## Films that contain cobalt: work function and density of states near the Fermi level

VASP 6.6.1 calculations with PBE supplied the work function and density of states near the Fermi level of the 13 films that contain cobalt tabulated below. Structural relaxation preceded these calculations and was done with PBEsol.

| crystal | crystal structure | film | work function (eV) | DOS within 0.2 eV of the Fermi level (states/eV per atom) |
|---|---|---|---|---|
| CoNiSi2(110) | P4/mmm | 7.8 Å | 4.77 | 0.59 |
| Fe2Co5(100) | C2/m | 12.2 Å | 4.41 | 0.92 |
| CoSn2(101) | I4/mcm | 10.2 Å | 4.29 | 0.74 |
| CoAgSn2(100) | Pmn2_1 | 7.8 Å | 4.01 | 0.72 |
| CoNiSi4(11-20) | R-3m | 7.5 Å | 4.97 | 0.39 |
| CoAuSiGe(100) | Pmn2_1 | 3.6 Å | 4.55 | 0.73 |
| Fe4Co(100) | – | 11 Å, Fe at the surface | 4.15 | 0.69 |
| TiCoNiSi2(100) | I-4m2 | 3.6 Å | 4.31 | 0.81 |
| Sc3CoC4(010) | Immm | 10.7 Å | 3.87 | 0.53 |
| CoNiCu(100) | Imm2 | 6.1 Å | 4.44 | 1.26 |
| HfCo2Si(110) | P4/mmm | 7.9 Å | 3.92 | 0.65 |
| CoPtSiGe(010) | Pmc2_1 | 6.0 Å | 4.60 | 0.54 |
| Al6Co4Ni5Ru5(110) | – | 10 Å, Co at the surface | 4.94 | 0.93 |

Of the crystals listed, CoNiSi4(11-20) has the largest work function, 4.97 eV, and Sc3CoC4(010) the smallest, 3.87 eV. In this set, the density of states near the Fermi level does not follow the work function in any recognizable way. The 5 crystals that contain nickel have a mean work function of 4.69 eV. The others average 4.22 eV. Close in work function at 4.97 eV and 4.94 eV, CoNiSi4(11-20) and Al6Co4Ni5Ru5(110) stand well apart in density of states near the Fermi level, at 0.39 states/eV per atom and 0.93 states/eV per atom.